Calculated defect formation energy, outward shift of the neighbours and density of states near the Fermi level of hafnium vacancies in crystals that contain silicon

We ran PBE calculations in VASP 6.6.1 for 7 hafnium vacancies in crystals that contain silicon. The table shows the resulting defect formation energy, outward shift of the neighbours and density of states near the Fermi level.

```
crystal     crystal structure                                                                 defect  defect formation energy (eV)  mean outward shift of neighbours (Å)  DOS within 0.4 eV of the Fermi level (states/eV per atom)
HfTiSi4                  F222                                           Hf vacancy, cell of 35 atoms                           3.7                                 -0.09                                                      0.418
HfSi                     Pnma                                           Hf vacancy, cell of 31 atoms                           3.5                                 -0.08                                                      0.367
Hf3TaSi8                 C222            Hf vacancy (next to 2 Hf, 10 Si and 2 Ta), cell of 23 atoms                           3.9                                 -0.04                                                      0.351
BaHfFe2Si2               P4mm                                           Hf vacancy, cell of 23 atoms                           2.2                                 -0.02                                                      0.882
HfCo2Si2               I4/mmm  Hf vacancy, −1.5% biaxial strain in the (001) plane, cell of 24 atoms                           3.8                                  0.00                                                      0.538
Hf5Si3               P6_3/mcm                            Hf vacancy (15-fold site), cell of 31 atoms                           2.4                                  0.00                                                      0.518
Hf6AlSiC4               P-6m2                             Hf vacancy (site 1 of 3), cell of 35 atoms                           5.2                                  0.15                                                      0.276
```

The density of states near the Fermi level is highest for the Hf vacancy in BaHfFe2Si2, with 0.882 states/eV per atom, and lowest for the Hf vacancy in Hf6AlSiC4, with 0.276 states/eV per atom. In most cases, the crystal with the higher defect formation energy has the lower density of states near the Fermi level. The Hf vacancy in HfCo2Si2 and the Hf vacancy in HfSi break the trend. With 3.8 eV, the defect formation energy of the Hf vacancy in HfCo2Si2 is higher than the 3.5 eV of the Hf vacancy in HfSi. The density of states near the Fermi level of the Hf vacancy in HfCo2Si2 is higher, though: 0.538 states/eV per atom against 0.367 states/eV per atom.